For this exercise we take 9 crystals of two elements and tabulate their Fermi velocity and density. Every value was calculated with HSE06, using VASP 6.6.1.

```
crystal,structure,mean Fermi velocity (×10⁵ m/s),density (g/cm³)
CdAg3,Cu3Au type,16.174,9.833
Ag3Hg,Cu3Au type,15.340,11.675
GeSn2,fluorite,10.718,6.192
MgB2,P6/mmm,10.365,2.673
AlRu,CsCl type,9.056,8.104
TaP,rock salt,8.985,11.144
AuPd,CsCl type,6.962,15.408
AuPt,CsCl type,6.764,19.903
TaPt,CsCl type,5.498,18.652
```

At one end of the range of Fermi velocities stands CdAg3, with 16.174 ×10⁵ m/s. At the other end is TaPt, with 5.498 ×10⁵ m/s. The density and the Fermi velocity broadly move in opposite directions: the crystals with a higher density are, for the most part, those with a lower Fermi velocity. This does not hold for every pair. Although the density of CdAg3 (9.833 g/cm³) is higher than that of MgB2 (2.673 g/cm³), the Fermi velocity of CdAg3 is higher: 16.174 ×10⁵ m/s against 10.365 ×10⁵ m/s. Comparing Ag3Hg with AlRu gives another exception. Although Ag3Hg has the higher density, at 11.675 g/cm³ against 8.104 g/cm³, its Fermi velocity of 15.340 ×10⁵ m/s is higher than the 9.056 ×10⁵ m/s found for AlRu.